# Worked example: density of states near the Fermi level and maximum atomic spin moment of point defects in crystals that contain cobalt

The table below lists the density of states near the Fermi level and maximum atomic spin moment of 8 point defects in crystals that contain cobalt, all calculated with r2SCAN in VASP 6.6.1. Note for beginners: the structures were not relaxed with the same method. That step was done beforehand with PBEsol.

| crystal | crystal structure | defect | DOS within 0.4 eV of the Fermi level (states/eV per atom) | max. spin moment of an atom (μB) |
|---|---|---|---|---|
| Al4Co2NiIr | Pmm2 | Al vacancy (next to 2 Co, 4 Ir and 2 Ni), cell of 31 atoms | 0.4 | 0.7 |
| CaCo2As2 | I4/mmm | 25% Cu | 0.5 | 1.0 |
| Al4CoRu | R-3m | Co-on-Al antisite (10-fold site), cell of 24 atoms | 0.5 | 1.8 |
| Co3W | P6_3/mmc | Ni-doped, cell of 24 atoms | 0.6 | 0.8 |
| Fe2Co3Ni3 | P-4m2 | 16.7% Pd | 0.6 | 3.0 |
| Co | fcc | Si-doped, cell of 27 atoms | 0.8 | 1.8 |
| FeCo3Ni3Pt | Pmm2 | 16.7% Ir | 0.9 | 3.0 |
| CoNi | WC type | Au-doped, cell of 36 atoms | 1.0 | 1.9 |

The density of states near the Fermi level ranges from 0.4 states/eV per atom for the Al vacancy in Al4Co2NiIr up to 1.0 states/eV per atom for Au-doped CoNi. Broadly speaking, where the density of states near the Fermi level is higher, the maximum atomic spin moment is larger as well. Not every pair follows this. The maximum atomic spin moment of Ni-doped Co3W (0.8 μB) is smaller than that of the Co-on-Al antisite in Al4CoRu (1.8 μB), even though Ni-doped Co3W has a higher density of states near the Fermi level, 0.6 states/eV per atom against 0.5 states/eV per atom.